The table lists the minimum direct gaps of 7 crystals that contain vanadium, calculated with HSE06 in VASP. Structural relaxation preceded these calculations and used PBEsol. Unlike the other columns, the mean atomic mass follows directly from the formula.

```
crystal           mean atomic mass (u)  minimum direct gap (eV)
V2Pb3O8 (C2)                        65                     3.96
Cs4LiV2AgO8 (Cm)                    55                     4.74
LuVO4 (I4_1/a)                      48                     4.08
V2CdO6 (C2/m)                       34                     3.56
NaV4SbO12 (P-1)                     30                     2.45
Li2VSbO6 (R-3)                      28                     3.24
VPO5 (C2/m)                         23                     3.56
```

As a rule, the minimum direct gap is larger where the mean atomic mass is higher, with some exceptions. NaV4SbO12 runs against this: its mean atomic mass is higher than that of VPO5 (30 u against 23 u), yet its minimum direct gap is smaller (2.45 eV against 3.56 eV). The minimum direct gap ranges from 2.45 eV for NaV4SbO12 to 4.74 eV for Cs4LiV2AgO8.